## Table of change in volume per atom, distance to the site's neighbours and substitution energy for carbon-doped crystals

For 7 carbon-doped crystals, the change in volume per atom, distance to the site's neighbours and substitution energy were calculated with LDA, using Quantum ESPRESSO, and are collected in the table below.

| crystal | crystal structure | defect | change in volume (%) | mean distance to neighbours (Å) | substitution energy (eV) |
|---|---|---|---|---|---|
| YB4 | P4/mbm | C-doped, cell of 40 atoms | -0.845 | 1.66 | 1.17 |
| SiGe | Pmm2 | C-doped, cell of 24 atoms | -5.127 | 2.01 | 1.60 |
| Si3Ge3N8 | Pm | C-doped, cell of 28 atoms | 0.993 | 1.84 | 3.63 |
| MoP | WC type | C-doped, cell of 36 atoms | -1.515 | 2.32 | 2.42 |
| ScAlInN3 | P3m1 | C-doped, cell of 24 atoms | 1.065 | 2.17 | 4.44 |
| GaInN2 | P3m1 | C-doped, +0.75% biaxial strain in the (0001) plane, cell of 36 atoms | 0.550 | 2.06 | 3.90 |
| YSc2N3 | I4/mmm | C-doped, cell of 30 atoms | 0.804 | 2.31 | 4.46 |

There is a general trend in the table. When the change in volume per atom is larger, the substitution energy is in most cases higher as well. Not every pair follows the tendency. C-doped YB4 has the larger change in volume per atom (-0.845 %, compared with -5.127 % for C-doped SiGe), yet its substitution energy is lower (1.17 eV, compared with 1.60 eV). No crystal in the table has a substitution energy above that of C-doped YSc2N3, which is 4.46 eV, and none has one below that of C-doped YB4, which is 1.17 eV. Averaged over the 4 crystals that contain nitrogen, the substitution energy comes to 4.11 eV, compared with 1.73 eV for the rest.

All defects are taken as neutral. Their energies refer to atoms exchanged with the pure elements.